# Table of change in volume per atom, maximum gap near the Fermi level and substitution energy for aluminium-doped crystals

The table below lists the calculated change in volume per atom, maximum gap near the Fermi level and substitution energy of 10 aluminium-doped crystals, obtained with rVV10 in the unnamed plane-wave code.

```
crystal      crystal structure                      defect  change in volume (%)  max. gap near the Fermi level (eV)  substitution energy (eV)
WSe2                  P6_3/mmc  Al-doped, cell of 24 atoms                  1.51                                0.64                     2.236
Ga3InSe4                  P3m1  Al-doped, cell of 32 atoms                 -1.04                                0.22                    -0.746
WMoTe2S2                    Cm  Al-doped, cell of 36 atoms                  0.54                                0.33                     2.362
SnSb2Te2Se2                R3m  Al-doped, cell of 28 atoms                 -0.60                                0.31                     0.067
GaS                   P6_3/mmc  Al-doped, cell of 32 atoms                  0.02                                1.13                    -0.634
ZrSeS                       Cm  Al-doped, cell of 36 atoms                 -1.36                                0.54                     2.861
As2Te3                    C2/m  Al-doped, cell of 30 atoms                  0.22                                0.38                    -0.608
Hf2SnSe3S3                P3m1  Al-doped, cell of 36 atoms                 -2.58                                0.23                    -0.830
PbO                       Pbcm  Al-doped, cell of 32 atoms                 -1.99                                1.74                    -2.085
MnFeH4O4                  P2/m  Al-doped, cell of 40 atoms                 -2.03                                0.41                    -2.790
```

Next, set change in volume per atom against substitution energy. On the whole, the crystals with a larger change in volume per atom are those with a higher substitution energy. Against the tendency, Al-doped As2Te3 combines a larger change in volume per atom than Al-doped ZrSeS (0.22 % against -1.36 %) with a substitution energy that is lower (-0.608 eV against 2.861 eV). Here the defects carry no charge, and the energies assume atoms are exchanged with the pure elements.